Below are the mean nearest-neighbour distance and maximum zone-centre phonon frequency without LO shift of 14 crystals that contain osmium, each obtained from a PET-OMat-S calculation in UPET 0.3.1.

```
crystal              mean nearest-neighbour distance (Å)  max. phonon at Γ, no LO shift (cm⁻¹)
MgTiOs2C4 (P4mm)                                   1.749                                1214.9
OsBC (P-6m2)                                       1.955                                1175.0
OsBC (P6_3mc)                                      1.828                                 841.8
OsTcO6 (P4/mmm)                                    1.872                                 809.5
Fe3OsB4 (Pm)                                       1.983                                 726.2
CdOs4PbB4 (Cmmm)                                   2.214                                 720.1
Sr2MnOsO6 (P4/mmm)                                 2.124                                 669.1
Os4Si3Ge (R3)                                      2.391                                 460.0
CsOs2S6 (Fd-3m)                                    2.489                                 424.1
HfTiOs2As2 (Amm2)                                  2.566                                 288.6
Os6GeAs (R-3m)                                     2.548                                 269.3
NbOs2 (cubic Laves)                                2.732                                 239.7
MnGaPtOs (F-43m)                                   2.652                                 225.4
Ta4Fe2IrOs (R-3m)                                  2.710                                 170.9
```

Where the mean nearest-neighbour distance is larger, the maximum zone-centre phonon frequency without LO shift is usually lower. OsBC (P-6m2) runs against this: its mean nearest-neighbour distance is larger than that of OsBC (P6_3mc) (1.955 Å against 1.828 Å), yet its maximum zone-centre phonon frequency without LO shift is higher (1175.0 cm⁻¹ against 841.8 cm⁻¹).

Mean maximum zone-centre phonon frequency without LO shift: 1077.2 cm⁻¹ for the 3 crystals that contain carbon, 454.8 cm⁻¹ for the rest. Similar mean nearest-neighbour distance, different maximum zone-centre phonon frequency without LO shift: OsBC (P-6m2) with 1.955 Å and 1175.0 cm⁻¹, Fe3OsB4 with 1.983 Å and 726.2 cm⁻¹. For MgTiOs2C4 the maximum zone-centre phonon frequency without LO shift is 1214.9 cm⁻¹, the highest maximum zone-centre phonon frequency without LO shift listed. For Ta4Fe2IrOs it is 170.9 cm⁻¹, the lowest maximum zone-centre phonon frequency without LO shift listed.